This table collects calculated elastic constant C13, elastic constant C12, density and elastic constant C44 for 6 crystals that contain oxygen. The calculations used SevenNet-0+D3(BJ) and were carried out in SevenNet 0.13.0.

```
crystal    structure  C13 (GPa)  C12 (GPa)  density (g/cm³)  C44 (GPa)
MgGeO3           R32         96     133.53            4.934      90.34
ScAlGa2O6         R3        124     168.26            5.118      78.45
Sc2GaInO6      P-6m2        117     158.14            5.053      71.91
NaHf2BiO6     P4/mmm        105      75.26            8.355      51.41
LaYAlGaO6         R3         88     140.01            6.291      44.53
Sr2NiSeO6       I4/m         97      83.90            5.778      36.14
```

There is an inverse tendency: where the elastic constant C44 is higher, the density is usually lower. The tendency does not hold for NaHf2BiO6 and Sr2NiSeO6. Although NaHf2BiO6 has a higher elastic constant C44 (51.41 GPa against 36.14 GPa), its density is higher (8.355 g/cm³ against 5.778 g/cm³). NaHf2BiO6 shows the highest density in the table (8.355 g/cm³). The lowest density belongs to MgGeO3 (4.934 g/cm³).